The table lists the surface energy and mean nearest-neighbour distance of 12 films that contain carbon, as calculated with PBEsol in GPAW.

```
crystal         crystal structure    film  surface energy (J/m²)  mean nearest-neighbour distance (Å)
Pt2GeCO2(010)                  Pc  16.2 Å                   1.01                                 1.69
Sc3CoC4(010)                 Immm   6.4 Å                   2.65                                 1.80
VGaC2(11-20)                  R3m   9.8 Å                   1.98                                 1.88
Ti2CO2(100)                 I-4m2   8.2 Å                   1.29                                 1.89
Si3GeSnC3(010)                 Cm   6.9 Å                   1.76                                 1.92
Si2GeC(100)                Pmn2_1   6.6 Å                   0.86                                 1.98
WC(001)                      Cmcm   4.5 Å                   3.79                                 2.00
Si2C(001)                   Fd-3m   8.1 Å                   0.93                                 2.01
BaP2C(10-10)                 R-3m   4.5 Å                   0.20                                 2.01
Ta2NbC3(10-11)              P-62m   5.0 Å                   2.44                                 2.03
Ti2C(001)                   Fd-3m   8.5 Å                   2.15                                 2.07
SnC(001)                rock salt  11.9 Å                   0.83                                 2.34
```

Sorting by the mean nearest-neighbour distance does not bring the surface energy into any recognisable order.